All values of maximum gap near the Fermi level and maximum atomic spin moment in this table come from WC calculations performed with SIESTA on 10 point defects in crystals that contain oxygen. Structural relaxation had been carried out separately with PBEsol, prior to the calculations reported here.

| crystal | crystal structure | defect | max. gap near the Fermi level (eV) | max. spin moment of an atom (μB) |
|---|---|---|---|---|
| Nb2O5 | C2/c | N-doped, cell of 28 atoms | 1.310 | 0.636 |
| MgO | rock salt | Sb-doped, cell of 32 atoms | 3.055 | 0.290 |
| ScAlO3 | R3 | Zr-doped, cell of 40 atoms | 4.374 | 0.287 |
| Si2N2O | Cmc2_1 | Sb-doped, cell of 30 atoms | 2.231 | 0.311 |
| CdSeO3 | Pnma | 4.17% N | 2.175 | 0.684 |
| MgZnO2 | P4/mmm | F interstitial, cell of 33 atoms | 1.102 | 0.647 |
| AlInO3 | R32 | Al vacancy, cell of 39 atoms | 2.337 | 0.324 |
| InFe3O6 | R3 | Co-doped, cell of 40 atoms | 0.446 | 3.773 |
| Ba2TiSnO6 | Amm2 | Sn vacancy, cell of 39 atoms | 2.489 | 0.332 |
| CaCO3 | R-3c | Ca vacancy, cell of 39 atoms | 5.033 | 0.145 |

In most cases, a larger maximum atomic spin moment goes together with a smaller maximum gap near the Fermi level. Compared with Sb-doped Si2N2O, the Sn vacancy in Ba2TiSnO6 has a larger maximum atomic spin moment (0.332 μB vs. 0.311 μB) and still a larger maximum gap near the Fermi level (2.489 eV vs. 2.231 eV), contrary to the trend. The smallest maximum atomic spin moment is found for the Ca vacancy in CaCO3 (0.145 μB), the largest maximum atomic spin moment for Co-doped InFe3O6 (3.773 μB).